### Crystals of space group P4/mmm: Young's modulus, elastic constant C33 and transverse speed of sound

Here we look at 6 crystals of space group P4/mmm. For each one, the Young's modulus, elastic constant C33 and transverse speed of sound were calculated with SevenNet-l3i5, using SevenNet.

```
crystal    Young's modulus (GPa)  C33 (GPa)  transverse speed of sound (km/s)
TaVC2                     393.78        691                              3.86
CaTaNO2                   275.97        422                              4.00
NbNi2Rh                   166.59        271                              2.50
TaNbN2                     91.27        541                              1.65
Mg2ZnCdS4                  90.47        115                              2.96
Cu6SnSb                    54.14        156                              1.47
```

There is a tendency here: the higher the Young's modulus, the higher the elastic constant C33. It does not hold for every pair. Compare CaTaNO2 with TaNbN2. Although CaTaNO2 has the higher Young's modulus of the two (275.97 GPa and 91.27 GPa), its elastic constant C33 of 422 GPa is lower than the 541 GPa of TaNbN2.